**Computed surface energy and mean nearest-neighbour distance for a set of films that contain aluminium**

For 12 films that contain aluminium, the table reports the surface energy and mean nearest-neighbour distance. All entries come from SevenNet-l3i5 calculations that we run in SevenNet.

| crystal | crystal structure | film | surface energy (J/m²) | mean nearest-neighbour distance (Å) |
|---|---|---|---|---|
| TiAl2(001) | I4_1/amd | 6.0 Å | 1.52 | 2.7400 |
| NbAlO4(001) | C2/m | 18.7 Å | 0.68 | 1.8826 |
| Sc2AlN3(001) | I4/mmm | 13.1 Å | 0.79 | 2.0482 |
| ScAl(110) | CsCl type | 7.1 Å | 1.11 | 2.8910 |
| Al6CoNi3Ru2(010) | Cmmm | 12.5 Å | 1.66 | 2.4803 |
| HfAlPd(110) | half-Heusler | 10.9 Å | 1.41 | 2.6288 |
| LaAlO3(100) | I4/mcm | 5.4 Å | 1.05 | 1.9564 |
| SrAlGe(11-20) | P-6m2 | 10.7 Å | 0.63 | 2.7802 |
| Al3CoNiCu(010) | Amm2 | 4.1 Å | 1.38 | 2.4516 |
| AlAg(11-20) | WC type | 7.3 Å | 0.92 | 2.7061 |
| TaMn2Al(110) | Heusler | 4.2 Å | 2.10 | 2.4980 |
| Ti4Al2CN(10-10) | P-3m1 | 5.2 Å | 1.91 | 2.1955 |

With 2.10 J/m², TaMn2Al(110) reaches the highest surface energy of the set. SrAlGe(11-20) marks the other end with 0.63 J/m². No systematic connection between mean nearest-neighbour distance and surface energy appears in these data.